For 8 crystals that contain oxygen, the band gaps were calculated with PBEsol using SIESTA 5.4.2, and the results are collected in the table below. Before these calculations, all structures were relaxed using r2SCAN. Unlike the other columns, the mean atomic mass was not calculated. It is fixed by the formula of each crystal.

<table>
<tr><th>crystal</th><th>band gap (eV)</th><th>mean atomic mass (u)</th></tr>
<tr><td>ZrTiGe2O6 (Pmm2)</td><td>1.46</td><td>38.03</td></tr>
<tr><td>Al5BO (C2)</td><td>0.00</td><td>23.10</td></tr>
<tr><td>ZnGa2In2CuO8 (Pm)</td><td>0.00</td><td>44.71</td></tr>
<tr><td>CO2 (P4_12_12)</td><td>6.37</td><td>14.67</td></tr>
<tr><td>TiSiO4 (P2)</td><td>3.96</td><td>23.32</td></tr>
<tr><td>Li14P2N6O3 (P-3)</td><td>3.83</td><td>11.65</td></tr>
<tr><td>Zr2TiO6 (P-3m1)</td><td>1.93</td><td>36.26</td></tr>
<tr><td>CaW2O6 (P-31m)</td><td>0.00</td><td>55.97</td></tr>
</table>

There is a general tendency for the band gap to fall as the mean atomic mass rises: a higher mean atomic mass mostly goes with a smaller band gap. ZrTiGe2O6 and Al5BO go against this tendency. The mean atomic mass is higher for ZrTiGe2O6 (38.03 u) than for Al5BO (23.10 u), whereas the band gap of ZrTiGe2O6, 1.46 eV, is larger than that of Al5BO, 0.00 eV. A similar mean atomic mass does not imply a similar band gap. For Al5BO and TiSiO4 the mean atomic masses are 23.10 u and 23.32 u, whereas the band gaps are 0.00 eV and 3.96 eV.